Comparing mean nearest-neighbour distance and density across crystals of two elements

The following table covers 18 crystals of two elements. It shows their calculated mean nearest-neighbour distance and density, obtained with r2SCAN in the unnamed plane-wave code. Unlike the other columns, the mean atomic mass was not computed. It is simply read off from the formula.

```
crystal,structure,mean nearest-neighbour distance (Å),mean atomic mass (u),density (g/cm³)
SiC,C2/c,1.78,20.05,3.2
ReB2,R-3m,1.91,69.28,13.0
CaO2,I4_1/amd,2.03,24.03,2.4
Sc2O3,R-3,2.06,27.58,3.7
MoN,NiAs type,2.17,54.98,9.2
Si5Ge,P3m1,2.36,35.51,2.9
CaO2,fluorite,2.37,24.03,2.9
Si4Sn,R3m,2.40,46.21,3.4
MnCo,CsCl type,2.46,56.94,8.2
MoAs,WC type,2.55,85.44,8.8
FeSb3,Im-3,2.57,105.28,7.3
AlAu,P2_1/m,2.60,111.98,10.9
ZrS,WC type,2.64,61.64,5.7
ZnSe,NiAs type,2.67,72.18,6.3
HfAu3,R-3m,2.84,192.35,17.4
InAg,R-3m,2.97,111.34,8.9
InSb,rock salt,3.04,118.29,7.0
BaSr,CsCl type,4.29,112.48,3.1
```

BaSr has the largest mean nearest-neighbour distance in the table, 4.29 Å. At the other end, SiC has the smallest mean nearest-neighbour distance, 1.78 Å. For most crystals here, the mean atomic mass and the mean nearest-neighbour distance change in the same direction. A higher mean atomic mass usually comes with a larger mean nearest-neighbour distance. Not every pair fits. Compare ReB2 (mean atomic mass 69.28 u, mean nearest-neighbour distance 1.91 Å) with CaO2 (fluorite) (mean atomic mass 24.03 u, mean nearest-neighbour distance 2.37 Å). The mean atomic mass is higher for ReB2, and yet the mean nearest-neighbour distance is smaller. Compare AlAu with BaSr. With a mean atomic mass of 111.98 u and 112.48 u, the two are close. With a mean nearest-neighbour distance of 2.60 Å and 4.29 Å, they are not.